Calculations with r2SCAN in GPAW give the band gaps of 15 crystals that contain tin. The table collects the results. The mean atomic mass depends only on the formula. It is therefore not an outcome of the calculations. The results say nothing about whether every crystal here can be made. Several may exist only on paper.

\begin{tabular}{lrrr}
\hline
crystal & structure & band gap (eV) & mean atomic mass (u) \\
\hline
Pt2WSnS8 & C2/m & 0.000 & 79.1 \\
AgAuPd4Sn4 & Pm & 0.000 & 120.5 \\
SnSiO4 & Pnc2 & 3.345 & 35.1 \\
K2SnBr6 & P2\_1/c & 2.216 & 75.1 \\
Mg2ZrSnO6 & Fm-3m & 1.724 & 35.5 \\
SiSnC2 & Pmm2 & 0.000 & 42.7 \\
KSn2AsBr2 & P-6m2 & 0.000 & 85.2 \\
Si3Ge4Sn & Amm2 & 0.269 & 61.7 \\
NaLiSn4Cl10 & I422 & 3.120 & 53.7 \\
CuAu3Sn2 & Immm & 0.000 & 148.6 \\
Si3GeSn2 & Cm & 0.000 & 65.7 \\
GeSnBiSb3Te8 & Pm & 0.000 & 127.6 \\
Rb2SnI5Cl & I4mm & 0.624 & 106.6 \\
HfSi2SnO8 & Imm2 & 3.783 & 40.1 \\
SnSiO4 & P-6m2 & 3.585 & 35.1 \\
\hline
\end{tabular}

On the whole, the band gap is smaller where the mean atomic mass is higher. This is a tendency, not a law. Compare Rb2SnI5Cl and SiSnC2. The mean atomic mass of Rb2SnI5Cl is higher, at 106.6 u against 42.7 u. Yet its band gap is larger: 0.624 eV against 0.000 eV. The mean band gap is 3.109 eV among the 4 crystals that contain oxygen. It is 0.566 eV among all other entries. Take SnSiO4 (Pnc2), with a mean atomic mass of 35.1 u, and Mg2ZrSnO6, with 35.5 u. The two are close. The band gap, at 3.345 eV and 1.724 eV, is not.